Here are the calculated lattice parameter b, mean nearest-neighbour distance and lattice parameter c for 9 crystals of space group P2_12_12, obtained with PBE in VASP.

```
crystal   b (Å)  mean nearest-neighbour distance (Å)   c (Å)
SiGeO4   4.6825                               1.8217  5.2557
ZrSiO4   4.9956                               1.8252  5.4466
ZrGeO4   5.0797                               1.9366  5.5534
GeSnO4   5.1043                               1.9450  5.6248
HfTiO4   5.1142                               1.9649  5.6773
HfSnO4   5.2461                               2.0509  5.7913
ZrNbO4   5.3075                               2.0143  5.7768
ZrTiS4   6.2325                               2.3922  7.2136
FeRuSb4  6.6384                               2.5980  6.3977
```

Crystals with a larger lattice parameter c mostly have a larger mean nearest-neighbour distance as well, though not without exceptions. Not every pair follows the tendency. ZrTiS4 has a larger lattice parameter c than FeRuSb4 (7.2136 Å against 6.3977 Å), yet its mean nearest-neighbour distance of 2.3922 Å is smaller than the 2.5980 Å of FeRuSb4. The mean nearest-neighbour distance ranges from 1.8217 Å for SiGeO4 to 2.5980 Å for FeRuSb4.